The following table contains calculated values: the distance to the site's neighbours and change in volume per atom of 11 gallium-doped crystals that contain sulfur, obtained with SevenNet-l3i5 in SevenNet 0.13.0.

```
crystal     crystal structure                      defect  mean distance to neighbours (Å)  change in volume (%)
CdCu2SiS4              Pmn2_1  Ga-doped, cell of 32 atoms                           2.2967                   1.3
BeAg2SiS4                 I-4  Ga-doped, cell of 40 atoms                           2.2945                   0.6
Zn4CdTeS4                 R3m  Ga-doped, cell of 30 atoms                           2.4861                   0.6
Zn3Hg3SeS5               P3m1  Ga-doped, cell of 36 atoms                           2.3828                   0.4
Zn3Al2S6                   R3  Ga-doped, cell of 33 atoms                           2.3366                   0.3
Li4GeS3O               Cmc2_1  Ga-doped, cell of 36 atoms                           1.8913                   0.3
Ag2GeS3                Cmc2_1  Ga-doped, cell of 36 atoms                           2.3163                  -0.2
Ge2TeS                     Pm  Ga-doped, cell of 32 atoms                           2.4272                  -1.1
Cd2SeS                   P3m1  Ga-doped, cell of 36 atoms                           2.4434                  -1.1
Cr2CdS4                spinel  Ga-doped, cell of 28 atoms                           2.3637                  -1.4
Sr2SnS4                  Ama2  Ga-doped, cell of 28 atoms                           2.3227                  -1.5
```

Sorting the crystals by change in volume per atom gives no recognizable order in the distance to the site's neighbours. The distance to the site's neighbours ranges from 1.8913 Å for Ga-doped Li4GeS3O to 2.4861 Å for Ga-doped Zn4CdTeS4.